MACE 0.3.16 calculations with MACE-MPA-0 supplied the formation energy, volume per atom and density of the 7 crystals that contain oxygen tabulated below. The column of mean atomic masses is taken from the formulas and not from the calculations.

\begin{tabular}{lrrrr}
\hline
crystal & formation energy (eV/atom) & mean atomic mass (u) & volume per atom (Å³) & density (g/cm³) \\
\hline
IrRuO4 (I4\_1md) & -1.059 & 59.55 & 11.018 & 8.974 \\
Ge2O3 (P2\_1/c) & -1.493 & 38.65 & 11.606 & 5.530 \\
ZnCd3O4 (Pmmm) & -1.185 & 58.33 & 12.762 & 7.589 \\
LaY7H8O8 (P4mm) & -2.384 & 37.39 & 12.908 & 4.810 \\
LaLuO3 (P3m1) & -3.616 & 72.38 & 14.674 & 8.190 \\
Sr2ZrPbO6 (I4/m) & -2.626 & 56.97 & 14.802 & 6.391 \\
In2O3 (P-42\_1c) & -1.566 & 55.53 & 16.107 & 5.724 \\
\hline
\end{tabular}

In this set the volume per atom is largest for In2O3 (16.107 Å³) and smallest for IrRuO4 (11.018 Å³). A higher formation energy goes, on the whole, with a smaller volume per atom. In2O3 runs against this tendency: its formation energy of -1.566 eV/atom is higher than that of LaLuO3 (-3.616 eV/atom), yet its volume per atom, 16.107 Å³, is larger than the 14.674 Å³ of LaLuO3.